# Density and mean nearest-neighbour distance across crystals of space group R-3m

The table below collects the density and mean nearest-neighbour distance for 7 crystals of space group R-3m, computed with PBE in VASP. One column doesn't come from the calculations at all. The mean atomic mass follows directly from each formula.

```
crystal	mean atomic mass (u)	density (g/cm³)	mean nearest-neighbour distance (Å)
Zr4MoN5	53.09	7.523	2.26
Mn2AlInCo4	60.93	8.126	2.44
Co3NiSi8	38.35	4.936	2.30
CaMgO2	24.10	3.385	2.24
HgSbSe2	120.07	7.508	2.95
Zn2Ni3O5	38.68	6.703	2.12
AuPt4	195.46	20.236	2.81
```

Nothing in the table has a mean nearest-neighbour distance above that of HgSbSe2, 2.95 Å, or below that of Zn2Ni3O5, 2.12 Å. Broadly, crystals with a larger mean nearest-neighbour distance also have a higher mean atomic mass, though not every pair follows this. Take Co3NiSi8 and Zr4MoN5, though. The mean nearest-neighbour distance of Co3NiSi8 is larger, 2.30 Å to 2.26 Å, but its mean atomic mass, at 38.35 u, is lower than the 53.09 u of Zr4MoN5.